### Table of maximum atomic spin moment, change in volume per atom and gap between filled and empty levels for point defects in crystals that contain oxygen

The table lists the maximum atomic spin moment, change in volume per atom and gap between filled and empty levels of 9 point defects in crystals that contain oxygen, calculated with HSE06 in the unnamed code.

```
crystal  crystal structure                      defect  max. spin moment of an atom (μB)  change in volume (%)  gap between filled and empty levels (eV)
HfO2                Pca2_1                     6.25% H                              0.09                  -0.4                                      1.05
HfPbO3                 R3c  Al-doped, cell of 30 atoms                              0.18                  -5.6                                      1.08
LuVO4             I4_1/amd                     4.17% P                              0.37                   3.5                                      1.47
Li2O                  Pnma   P-doped, cell of 48 atoms                              0.41                   7.9                                      1.67
LiO               P6_3/mmc  Be-doped, cell of 32 atoms                              0.42                   1.9                                      2.47
ZrO2                P2_1/c                    12.5% Ru                              1.28                  -0.9                                      2.14
MgO              rock salt                    6.25% Nb                              1.69                   2.5                                      1.98
Al2O3                 R-3c  Mo-doped, cell of 40 atoms                              1.87                   2.7                                      4.02
Nb2O5                 C2/c  Fe-doped, cell of 28 atoms                              2.14                  -2.9                                      2.23
```

There is a broad tendency for the maximum atomic spin moment and the gap between filled and empty levels to rise together, with some exceptions. MgO with 6.25% Nb and Be-doped LiO run against this trend. The maximum atomic spin moment of MgO with 6.25% Nb is larger (1.69 μB versus 0.42 μB), while its gap between filled and empty levels is smaller (1.98 eV versus 2.47 eV). Of the crystals listed, Fe-doped Nb2O5 has the largest maximum atomic spin moment (2.14 μB) and HfO2 with 6.25% H the smallest (0.09 μB).